This table holds calculated values of the density and mean nearest-neighbour distance for 13 crystals of space group P4/mmm, obtained with WC in SIESTA 5.4.2. The column for mean atomic mass comes from the formula alone and not from the calculations.

| crystal | mean atomic mass (u) | density (g/cm³) | mean nearest-neighbour distance (Å) |
|---|---|---|---|
| Li4SeS | 23 | 2.29 | 2.5192 |
| Sr2TaFeO6 | 51 | 6.83 | 2.0951 |
| BaTi2PbO6 | 54 | 7.22 | 2.1324 |
| Ti2AlMo | 55 | 5.72 | 2.7185 |
| FeCu | 60 | 8.71 | 2.4598 |
| BaZr2PbO6 | 62 | 7.16 | 2.2505 |
| TiSnPb2O6 | 68 | 8.64 | 2.1392 |
| BaHf2PbO6 | 80 | 9.37 | 2.2335 |
| In2AsBr3 | 91 | 5.08 | 2.7799 |
| Cs2LiAlI6 | 106 | 4.73 | 2.9871 |
| Cd2TeSe | 108 | 7.17 | 2.9230 |
| TaRu | 141 | 14.99 | 2.7355 |
| PdPt | 151 | 16.88 | 2.7544 |

Cs2LiAlI6 has the largest mean nearest-neighbour distance in the table, 2.9871 Å, and Sr2TaFeO6 has the smallest, 2.0951 Å. The mean nearest-neighbour distance and the mean atomic mass largely go together: a larger mean nearest-neighbour distance usually comes with a higher mean atomic mass. An exception is Li4SeS: its mean nearest-neighbour distance of 2.5192 Å is larger than that of TiSnPb2O6 (2.1392 Å), while its mean atomic mass of 23 u is lower than that of TiSnPb2O6 (68 u). Likewise, Ti2AlMo has a larger mean nearest-neighbour distance than BaHf2PbO6 (2.7185 Å versus 2.2335 Å) and still has a mean atomic mass that is lower, with 55 u against 80 u. Although Ti2AlMo and TaRu share almost the same mean nearest-neighbour distance (2.7185 Å and 2.7355 Å), their mean atomic mass is clearly different, 55 u and 141 u.